Mean nearest-neighbour distance and surface energy of films that contain zirconium

In this experiment 18 films that contain zirconium were calculated with MACE-MPA-0 in MACE 0.3.16, and their mean nearest-neighbour distance and surface energy are set out below.

```
crystal          crystal structure    film  mean nearest-neighbour distance (Å)  surface energy (J/m²)
ZrSiC2(10-10)               P6_3mc   5.7 Å                               1.9066                  0.878
ZrGeO4(100)                   Cmmm  13.1 Å                               1.9297                  0.660
ZrTiN2O(010)                    Cc  10.8 Å                               1.9729                  1.271
ZrTi4N5(001)                  Immm   7.6 Å                               2.0410                  2.430
Sr2ZrTiO6(100)                I4/m  11.2 Å                               2.0689                  0.898
ZrHfO4(001)                   P2_1  15.6 Å                               2.0718                  2.040
ZrTaC2(11-20)                 R-3m   6.4 Å                               2.1339                  2.941
ZrHfCO(11-20)                  R3m   6.5 Å                               2.1584                  2.077
Zr2VN3(010)                   Immm   8.9 Å                               2.1587                  1.349
ZrCo2Si2(100)               I4/mmm   3.7 Å                               2.3248                  2.300
ZrHfCo4Si4(010)               C2/m   5.5 Å                               2.3359                  2.391
ZrCo6Si6(10-11)             P6/mmm   7.3 Å                               2.3409                  2.015
ZrFe2Si2(100)               I4/mmm   3.8 Å                               2.3580                  2.176
Zr2NiP(010)                 P2_1/m   5.5 Å                               2.4723                  1.869
ZrPtSi2(100)                Pmn2_1   4.1 Å                               2.5080                  1.249
ZrSe2(100)                  P2_1/c   6.4 Å                               2.6384                  0.085
ZrTiCu2(110)                P4/mmm   6.7 Å                               2.6422                  1.546
ZrGeTe(100)                 P4/nmm   7.7 Å                               2.8069                  1.022
```

Ordering the crystals by mean nearest-neighbour distance does not bring the surface energy into any recognisable order. ZrGeTe(100) shows the largest mean nearest-neighbour distance in the table (2.8069 Å), ZrSiC2(10-10) the smallest (1.9066 Å).